Calculations with BLYP in VASP supplied the mean nearest-neighbour distances for the 8 crystals of space group P-43m listed here. Mean atomic masses follow from the chemical formulas and are therefore not computed quantities.

\begin{tabular}{lrr}
\hline
crystal & mean nearest-neighbour distance (Å) & mean atomic mass (u) \\
\hline
Ga4SbAs3 & 2.5842 & 78.18 \\
Mg3BeTe4 & 2.6634 & 74.04 \\
Y3ZnTlP4 & 2.6765 & 73.37 \\
Al4SbAs3 & 2.5586 & 56.81 \\
Si7Sn & 2.4494 & 39.41 \\
Be4Se3S & 2.2054 & 38.13 \\
Be4SeS3 & 2.1580 & 26.40 \\
CuBC4N4 & 1.2876 & 17.84 \\
\hline
\end{tabular}

Crystals with a larger mean nearest-neighbour distance tend, on the whole, to have a higher mean atomic mass as well. The trend fails for Y3ZnTlP4 against Ga4SbAs3: Y3ZnTlP4 leads in mean nearest-neighbour distance (2.6765 Å against 2.5842 Å), but its mean atomic mass is lower (73.37 u against 78.18 u). The largest mean nearest-neighbour distance in the table belongs to Y3ZnTlP4 (2.6765 Å), the smallest to CuBC4N4 (1.2876 Å).